Values of formation energy and volume per atom across crystals of space group C2/m

Below are calculated formation energy and volume per atom for 17 crystals of space group C2/m. The method throughout is PBEsol, and the code is Quantum ESPRESSO 7.5.

| crystal | formation energy (eV/atom) | volume per atom (Å³) |
|---|---|---|
| NbMoO4 | −2.2595 | 11.132 |
| HfSi2Ge4SnO16 | −2.1668 | 9.726 |
| HfTi2N3 | −1.9472 | 10.087 |
| ZrHf4TiN6 | −1.9468 | 11.149 |
| Ti6CN5 | −1.8088 | 9.390 |
| Sc5GaN6 | −1.7526 | 10.886 |
| In2O3 | −1.6005 | 13.108 |
| ScIn2Cu3O6 | −1.5742 | 13.217 |
| AlIn3Cu4O8 | −1.3772 | 12.649 |
| Mg3ZnS4 | −1.2509 | 16.975 |
| Hf4Ti4C5 | −0.7972 | 13.469 |
| NaCu3S2 | −0.4370 | 15.798 |
| Al2Ni | −0.3821 | 13.189 |
| Al4CuRu | −0.3603 | 13.831 |
| In5Sn | −0.0017 | 25.372 |
| Al8Ge3C3 | 0.1645 | 15.773 |
| Cd2Ge3 | 0.2166 | 20.259 |

If you sort by formation energy, you will see the volume per atom climb along with it for most of the crystals, though not for every one. Take Ti6CN5 (formation energy −1.8088 eV/atom, volume per atom 9.390 Å³) and NbMoO4 (formation energy −2.2595 eV/atom, volume per atom 11.132 Å³). The first has the higher formation energy, but its volume per atom is smaller, which goes against the trend. Al2Ni and Mg3ZnS4 likewise do not follow the tendency. Although Al2Ni has the higher formation energy of the two (−0.3821 eV/atom versus −1.2509 eV/atom), Al2Ni has a smaller volume per atom, with 13.189 Å³ versus 16.975 Å³ for Mg3ZnS4.